Minimum direct gaps across crystals that contain sulfur

These are calculated values, not measured ones: minimum direct gaps for 10 crystals that contain sulfur, computed with mTASK using VASP. Before these calculations, the structures had been relaxed with HSE06+D3. Unlike the other columns, the mean atomic mass comes from the formula, not from the calculations.

```
crystal	structure	mean atomic mass (u)	minimum direct gap (eV)
H4CSN2	P2_1/c	10	6.154
H2C4SN	P2_1/c	12	3.830
H3C4S2NO	P-1	13	1.948
H3C4S3N	P2_1/c	15	1.372
CSO	R3m	20	6.519
CS2	rutile	25	4.243
GaS	R-3m	51	3.284
MoS2	P6_3/mmc	53	1.970
SnS2	P6_3mc	61	2.736
WS2	R3m	83	2.161
```

There is no clear trend between the mean atomic mass and the minimum direct gap here.